For 7 crystals of space group Pa-3 that contain arsenic I calculated the lattice parameter a and bulk modulus with PBEsol, using VASP, and collected the results in the table below.

| crystal | a (Å) | bulk modulus (GPa) |
|---|---|---|
| AlAs | 6.946 | 71.7 |
| NiAs2 | 5.711 | 133.7 |
| GaAs | 6.929 | 68.1 |
| PdAs2 | 5.987 | 129.3 |
| PtAs2 | 5.983 | 156.6 |
| InAs | 7.428 | 55.1 |
| SiAs2 | 6.031 | 90.5 |

As a rough rule, crystals with a higher bulk modulus here tend to have a smaller lattice parameter a, though not in every case. Compare AlAs with GaAs. Although AlAs has the higher bulk modulus, 71.7 GPa against 68.1 GPa, its lattice parameter a of 6.946 Å is larger than that of GaAs, 6.929 Å. The series NiAs2 5.711 Å, PdAs2 5.987 Å, PtAs2 5.983 Å swaps a single element for the next one down its group, but the lattice parameter a neither rises nor falls all the way. In this set, InAs has the largest lattice parameter a, 7.428 Å, and NiAs2 the smallest, 5.711 Å.